## The density and volume per atom of elemental crystals

Here we turn to 18 elemental crystals, whose density and volume per atom were calculated with PBE+D3(BJ). All calculations were made in the unnamed plane-wave code, and the table below sets out the results.

| crystal | structure | density (g/cm³) | volume per atom (Å³) |
|---|---|---|---|
| B | hcp | 2.1 | 8.75 |
| Mn | hcp | 8.7 | 10.49 |
| Co | hcp | 9.3 | 10.55 |
| Co | fcc | 9.2 | 10.60 |
| Cu | fcc | 9.3 | 11.30 |
| Pd | fcc | 12.0 | 14.69 |
| Ti | hcp | 4.8 | 16.50 |
| F | Cmme | 1.8 | 17.40 |
| Ga | P2_1/m | 6.3 | 18.25 |
| Zr | P6/mmm | 6.8 | 22.18 |
| N | Pa-3 | 1.0 | 23.15 |
| In | fcc | 7.3 | 26.01 |
| In | hcp | 7.3 | 26.24 |
| Na | P6_3/mmc | 1.1 | 34.13 |
| Ca | Pm-3m | 1.6 | 40.38 |
| K | Immm | 0.9 | 69.06 |
| K | fcc | 0.9 | 69.28 |
| Rb | I4/mmm | 1.7 | 85.95 |

On the whole, the volume per atom is smaller where the density is higher. This is a tendency, not a strict law. One departure from the rule is found in Pd, whose density of 12.0 g/cm³ is higher than the 2.1 g/cm³ of B, while its volume per atom of 14.69 Å³ is larger than the 8.75 Å³ of B.

Density is the mean atomic mass divided by the volume per atom. For Pd the volume per atom is larger than for B, but the mean atomic mass is also larger, 106.4 u against 10.8 u, and by enough to make Pd the denser crystal. Of all the crystals in the table, Rb has the largest volume per atom, 85.95 Å³, and B the smallest, 8.75 Å³.